**Mean nearest-neighbour distance and formation energy of crystals that contain ruthenium**

Calculations with PET-MAD-S 1.6 in UPET 0.3.1 provided the mean nearest-neighbour distance and formation energy of the 10 crystals that contain ruthenium in the table. Unlike the other columns, the mean atomic mass was derived from the formula.

\begin{tabular}{lrrrr}
\hline
crystal & structure & mean nearest-neighbour distance (Å) & mean atomic mass (u) & formation energy (eV/atom) \\
\hline
RhRu2 & C2/c & 2.651 & 101.68 & 0.0089 \\
Ru2Sn3 & P-4c2 & 2.592 & 111.65 & -0.1505 \\
TiAlRuW & F-43m & 2.682 & 89.94 & -0.1588 \\
RuGe & CsCl type & 2.607 & 86.85 & -0.2257 \\
RuAs4 & P2\_1/c & 2.442 & 80.15 & -0.2265 \\
VRu & CsCl type & 2.590 & 76.01 & -0.2946 \\
Nb4Ru2CN & P-3m1 & 2.323 & 74.97 & -0.5405 \\
Sc3CuRu2 & P-3m1 & 2.761 & 66.76 & -0.5606 \\
TiRuTe & half-Heusler & 2.644 & 92.18 & -0.6675 \\
RuP2 & Pnnm & 2.274 & 54.34 & -0.6897 \\
\hline
\end{tabular}

RhRu2 has the highest formation energy of all entries, 0.0089 eV/atom, while RuP2 has the lowest formation energy, −0.6897 eV/atom. A higher mean atomic mass is mostly accompanied by a higher formation energy in this table. Compared with RuAs4, TiRuTe has a higher mean atomic mass (92.18 u against 80.15 u) and nevertheless a lower formation energy (−0.6675 eV/atom against −0.2265 eV/atom).